## Results for point defects in crystals that contain molybdenum: distance to the site's neighbours and change in volume per atom

For 12 point defects in crystals that contain molybdenum, the distance to the site's neighbours and change in volume per atom were calculated with PET-OMAD-S in UPET. The results follow.

| crystal | crystal structure | defect | mean distance to neighbours (Å) | change in volume (%) |
|---|---|---|---|---|
| Li2ZrMoO6 | R3 | V-doped, cell of 40 atoms | 1.91 | -0.914 |
| MoSiC2 | P-4m2 | 12.5% B | 2.04 | 1.992 |
| Hf2MoC3 | P6_3mc | 16.7% N | 2.09 | -0.626 |
| Ti3Mo3Si2C4 | P3m1 | 11.1% Hf | 2.19 | 1.252 |
| Ti4Mo4C5 | Cm | Mg-doped, cell of 26 atoms | 2.26 | 0.799 |
| TiMo3N4 | P-3m1 | 6.25% S | 2.27 | 2.891 |
| TaWMo2P4 | Pmm2 | 25% B | 2.35 | -5.085 |
| WMoAsP3 | Cm | 25% Se | 2.57 | 0.333 |
| BaMoO4 | I4_1/a | 12.5% Sr | 2.64 | -1.608 |
| Ta2WMoSi8 | Cmm2 | 16.7% Nb | 2.65 | 0.004 |
| TiAl10Mo | P312 | Hg-doped, cell of 36 atoms | 2.85 | 1.270 |
| IrMo3 | P4_2/mmc | Ta-doped, −1.2% biaxial strain in the (001) plane, cell of 32 atoms | 2.87 | 0.330 |

Knowing the distance to the site's neighbours of a crystal in this table says little about its change in volume per atom.